# Crystals of space group Cmmm: calculated density and longitudinal speed of sound

The density and longitudinal speed of sound shown in the table for 7 crystals of space group Cmmm are not measured but computed, using PBEsol as implemented in VASP.

```
crystal,density (g/cm³),longitudinal speed of sound (km/s)
HfTa,15.6,3.595
HfTiW2O8,8.9,6.760
SrZr2PbO6,6.9,6.354
TaNb,12.8,4.546
NbMoSi4,6.0,8.306
Y3AlN4,5.6,7.463
ScHfCo4Si4,7.2,6.747
```

On the whole, the density and the longitudinal speed of sound move in opposite directions: where the density is higher, the longitudinal speed of sound is mostly lower, with some exceptions. Compare HfTiW2O8 with SrZr2PbO6: HfTiW2O8 has the higher density, 8.9 g/cm³ against 6.9 g/cm³, while its longitudinal speed of sound of 6.760 km/s is higher than the 6.354 km/s of SrZr2PbO6. The density ranges from 5.6 g/cm³ for Y3AlN4 up to 15.6 g/cm³ for HfTa, so these two crystals mark the lowest and the highest density in the table.